## Table of effective hole mass, effective electron mass and band gap, crystals that contain selenium

This entry records calculated effective hole mass, effective electron mass and band gap for 8 crystals that contain selenium. All values were obtained with mBJ as implemented in VASP 6.6.1. The structures used here are those obtained from a relaxation with r2SCAN.

| crystal | structure | hole mass (mₑ) | electron mass (mₑ) | band gap (eV) |
|---|---|---|---|---|
| Ag4SeSO8 | F222 | 2.9 | 0.56 | 2.668 |
| Lu4Cu4Se7S | Imm2 | 1.6 | 0.34 | 1.868 |
| Mg2GaAgSe4 | Pmn2_1 | 1.4 | 0.25 | 2.693 |
| LuAgSe2 | P2_12_12_1 | 0.7 | 0.66 | 2.022 |
| Zn7SeS6 | Imm2 | 0.6 | 0.25 | 3.339 |
| Th2SeN2 | I4/mmm | 0.5 | 1.01 | 2.644 |
| CuAgSe | Cmcm | 0.5 | 1.39 | 0.340 |
| Zn6Te5Se | P31m | 0.4 | 0.19 | 2.281 |

No clear relation between the band gap and the effective hole mass is apparent in this table. The effective hole mass ranges from 0.4 mₑ for Zn6Te5Se to 2.9 mₑ for Ag4SeSO8.

Calculations of this kind do not establish whether all of these crystals can be made, and some of them exist only on paper.